### A survey of films with (11-20) faces by calculated minimum direct gap, ionisation energy and electron affinity

Listed below are 10 films with (11-20) faces, each with its minimum direct gap, ionisation energy and electron affinity as calculated with PBEsol in GPAW. The structures used here had been relaxed beforehand with LDA.

| crystal | crystal structure | film | minimum direct gap (eV) | ionisation energy (eV) | electron affinity (eV) |
|---|---|---|---|---|---|
| LiGaO2(11-20) | R-3m | 4.3 Å | 2.16 | 5.45 | 3.34 |
| LiZnSb(11-20) | P6_3mc | 8.7 Å | 0.90 | 4.03 | 3.38 |
| Cd2TeS(11-20) | P3m1 | 4.3 Å | 2.33 | 5.76 | 3.43 |
| CsICl2(11-20) | R-3m | 15.0 Å | 2.29 | 5.66 | 3.60 |
| Cd2TeSe(11-20) | P3m1 | 8.8 Å | 1.57 | 5.56 | 3.99 |
| GaAlP2(11-20) | P3m1 | 9.6 Å | 1.84 | 5.64 | 4.03 |
| BiSb(11-20) | R3m | 6.6 Å | 0.30 | 4.37 | 4.15 |
| Al2GaP3(11-20) | P3m1 | 7.7 Å | 1.45 | 5.57 | 4.30 |
| Al2AsP(11-20) | P3m1 | 5.9 Å | 1.37 | 5.59 | 4.53 |
| ZnCdO2(11-20) | R3m | 5.0 Å | 1.07 | 5.63 | 4.56 |

The minimum direct gap ranges from 0.30 eV for BiSb(11-20) to 2.33 eV for Cd2TeS(11-20). Where the minimum direct gap is larger, the ionisation energy is usually higher too. Against this tendency, LiGaO2(11-20) has a larger minimum direct gap than ZnCdO2(11-20) (2.16 eV against 1.07 eV) but a lower ionisation energy (5.45 eV against 5.63 eV).